**Properties of films that contain oxygen: minimum direct gap and electron affinity**

For 8 films that contain oxygen, the minimum direct gap and electron affinity were calculated with HSE06@PBE, using GPAW, and are collected in the table. Before these calculations, the structures were relaxed with LDA.

| crystal | crystal structure | film | minimum direct gap (eV) | electron affinity (eV) |
|---|---|---|---|---|
| BaCO3(001) | Pnma | 13.3 Å | 4.94 | 0.5 |
| Li2HfO3(100) | C2/m | 4.7 Å | 6.01 | 1.1 |
| YClO(101) | P4/nmm | 13.2 Å | 5.87 | 1.6 |
| CaHfO2F2(11-20) | R3m | 5.5 Å | 6.19 | 2.1 |
| MgO(110) | rock salt | 8.8 Å | 3.75 | 2.2 |
| SiGeN2O(100) | P2_1 | 19.1 Å | 4.88 | 3.0 |
| MgZnO2(11-20) | R-3m | 7.4 Å | 2.70 | 3.3 |
| NbBO4(110) | I4_1/amd | 4.4 Å | 4.62 | 4.4 |

In general, the electron affinity is smaller where the minimum direct gap is larger. Not all crystals follow this pattern. For CaHfO2F2(11-20), the minimum direct gap is 6.19 eV and thus larger than the 4.94 eV of BaCO3(001), while the electron affinity of CaHfO2F2(11-20) (2.1 eV) is larger than that of BaCO3(001) (0.5 eV). The crystals BaCO3(001) and SiGeN2O(100) have nearly the same minimum direct gap (4.94 eV and 4.88 eV) but clearly different values of electron affinity (0.5 eV and 3.0 eV).